**Computed density and effective electron mass of crystals of space group R-3**

This table covers 7 crystals of space group R-3. Their density and effective electron mass were obtained from calculations with LDA in GPAW 26.7.0.

```
crystal    density (g/cm³)  electron mass (mₑ)
MgHfB2O6             5.623                1.86
HfSnO3               7.040                1.09
Li2SbPO6             5.078                0.66
Ba2TaBiO6            8.333                0.48
MgGeS3               3.498                0.45
CdPtH6               7.581                0.36
MgGeO3               5.054                0.35
```

Knowing the effective electron mass of one of these crystals gives little indication of its density. The mean density is 4.725 g/cm³ for the 3 crystals that contain magnesium and 7.008 g/cm³ for all other crystals in the table. LDA generally yields slightly compressed volumes, and the densities it gives are accordingly somewhat overestimated.